### Minimum direct gaps of crystals of three elements: Calculated Values

The table lists the minimum direct gaps of 18 crystals of three elements, calculated with LAK in VASP. Before these calculations, all structures had been relaxed with PBE. The mean atomic mass comes from the chemical formula, not from the calculations.

```
crystal,mean atomic mass (u),minimum direct gap (eV)
Rb2TiCl6 (Fm-3m),48,2.66
Sc5AlN6 (C2/m),28,0.86
ScPO4 (I4_1/amd),23,5.46
BaZrO3 (cubic perovskite),55,4.08
CaMgF4 (Cmmm),23,7.17
TlSbO3 (R-3),75,3.04
RbAu2Br3 (Cmcm),120,1.85
Zn4BeSe5 (I-4m2),67,2.57
Si5Ge2Sn (R3m),51,0.84
LaNbO4 (Cmmm),49,2.87
Mg6Te5Se (P3m1),72,2.80
RbAlF4 (P4/mbm),31,7.77
SnPbB12 (P4/mmm),33,1.24
ZnGeN2 (P2_1/c),42,2.13
Cu4SnP10 (R3m),46,1.19
Hf3TiO8 (Pmm2),59,3.27
Al2AsP (P3m1),40,2.68
Al2SbP (R3m),52,1.00
```

Sorting by the minimum direct gap leaves the mean atomic mass without a clear pattern. Of the crystals listed, 3 contain tin. Their mean minimum direct gap is 1.09 eV, while that of the others is 3.35 eV.